For 13 crystals that contain barium, the effective electron mass and mean nearest-neighbour distance given in the table were obtained from LDA calculations performed with SIESTA.

```
crystal	structure	electron mass (mₑ)	mean nearest-neighbour distance (Å)
Ba2ZnN2	I4/mmm	0.930	2.131
Ba2TaAlO6	Fm-3m	0.767	2.124
Ba3CaZr4O12	P-42m	0.706	2.194
BaSrZr2O6	Imm2	0.634	2.177
BaSrBrN	P2/m	0.532	2.812
BaO	NiAs type	0.490	2.695
BaSO4	Cmcm	0.487	1.686
BaZrO3	cubic perovskite	0.457	2.248
Ba3SeO2	I4/mmm	0.387	2.682
Ba3SeS2	P-3m1	0.381	3.169
BaTe	rock salt	0.287	3.436
BaNa2S2	P-3m1	0.281	2.846
Ba3Na3BiP2	P-6	0.220	3.126
```

Across the table, the effective electron mass generally runs opposite to the mean nearest-neighbour distance: where the mean nearest-neighbour distance is larger, the effective electron mass is usually smaller. For Ba3CaZr4O12 and BaSO4 the tendency does not hold. With 2.194 Å, the mean nearest-neighbour distance of Ba3CaZr4O12 is larger than the 1.686 Å of BaSO4, yet its effective electron mass, 0.706 mₑ, is larger than 0.487 mₑ.